Crystals of three elements: density and degree of spin polarisation near the Fermi level

Below are the density and degree of spin polarisation near the Fermi level of 9 crystals of three elements. All values were calculated with AM05 using VASP.

| crystal | structure | density (g/cm³) | degree of spin polarisation (%) |
|---|---|---|---|
| TaCrN2 | P4/mmm | 11.24 | 2.2 |
| Mn2Pd5Pt | P4/mmm | 12.20 | 3.0 |
| ZnNiPd2 | P4/mmm | 10.73 | 20.6 |
| Ru3Pb2Se2 | R-3m | 10.97 | 21.5 |
| Fe2CoPb | F-43m | 11.63 | 38.5 |
| FeCoNi2 | R-3m | 9.15 | 64.3 |
| FeCo2Pd3 | Pmm2 | 10.66 | 72.9 |
| NaVS2 | P-3m1 | 3.24 | 96.6 |
| Cs2MoCl6 | Fm-3m | 3.29 | 100.0 |

Cs2MoCl6 comes out on top for degree of spin polarisation near the Fermi level with 100.0 %, while TaCrN2 sits at the bottom with 2.2 %. As a rough rule here, the higher the density, the lower the degree of spin polarisation near the Fermi level. Fe2CoPb and ZnNiPd2 go against this. The density of Fe2CoPb is higher (11.63 g/cm³ versus 10.73 g/cm³), but its degree of spin polarisation near the Fermi level, 38.5 %, is higher than the 20.6 % of ZnNiPd2. Compare ZnNiPd2 and FeCo2Pd3. Their density values, 10.73 g/cm³ and 10.66 g/cm³, are nearly equal, whereas their degree of spin polarisation near the Fermi level values, 20.6 % and 72.9 %, are clearly apart.